# Point defects in crystals that contain oxygen: calculated outward shift of the neighbours and gap between filled and empty levels

For 8 point defects in crystals that contain oxygen I calculated the outward shift of the neighbours and gap between filled and empty levels with r2SCAN, using the unnamed plane-wave code. The results are in the table.

```json
[
  {"crystal": "NaCu7O4", "crystal structure": "C2/m", "defect": "O vacancy (4-fold site), cell of 23 atoms", "mean outward shift of neighbours (Å)": -0.305, "gap between filled and empty levels (eV)": 1.2},
  {"crystal": "Rb2SnO2", "crystal structure": "P2_12_12_1", "defect": "O vacancy (4-fold site), cell of 39 atoms", "mean outward shift of neighbours (Å)": -0.173, "gap between filled and empty levels (eV)": 1.5},
  {"crystal": "AlGaO3", "crystal structure": "Cm", "defect": "O vacancy (next to 3 Al), cell of 29 atoms", "mean outward shift of neighbours (Å)": -0.018, "gap between filled and empty levels (eV)": 2.4},
  {"crystal": "Sc2GaInO6", "crystal structure": "R3", "defect": "In-on-Sc antisite (site 1 of 2), cell of 40 atoms", "mean outward shift of neighbours (Å)": 0.040, "gap between filled and empty levels (eV)": 3.8},
  {"crystal": "MnMoO4", "crystal structure": "P2/c", "defect": "Mo vacancy, cell of 23 atoms", "mean outward shift of neighbours (Å)": 0.050, "gap between filled and empty levels (eV)": 0.0},
  {"crystal": "BaSrZrTiO6", "crystal structure": "F-43m", "defect": "Sr vacancy, cell of 39 atoms", "mean outward shift of neighbours (Å)": 0.125, "gap between filled and empty levels (eV)": 0.0},
  {"crystal": "SrHfO3", "crystal structure": "Pnma", "defect": "Sr vacancy, cell of 39 atoms", "mean outward shift of neighbours (Å)": 0.192, "gap between filled and empty levels (eV)": 0.0},
  {"crystal": "Sr2HfSnO6", "crystal structure": "C2/m", "defect": "Sr vacancy, cell of 29 atoms", "mean outward shift of neighbours (Å)": 0.236, "gap between filled and empty levels (eV)": 0.0}
]
```

The outward shift of the neighbours ranged from -0.305 Å for the O vacancy in NaCu7O4 up to 0.236 Å for the Sr vacancy in Sr2HfSnO6. There was a general tendency for a larger outward shift of the neighbours to go with a smaller gap between filled and empty levels. This did not hold for the In-on-Sc antisite in Sc2GaInO6 compared with the O vacancy in NaCu7O4. With a larger outward shift of the neighbours of 0.040 Å against -0.305 Å, the In-on-Sc antisite in Sc2GaInO6 still had a larger gap between filled and empty levels, 3.8 eV against 1.2 eV. The 3 crystals that contain strontium had a mean outward shift of the neighbours of 0.184 Å, against -0.081 Å for the rest.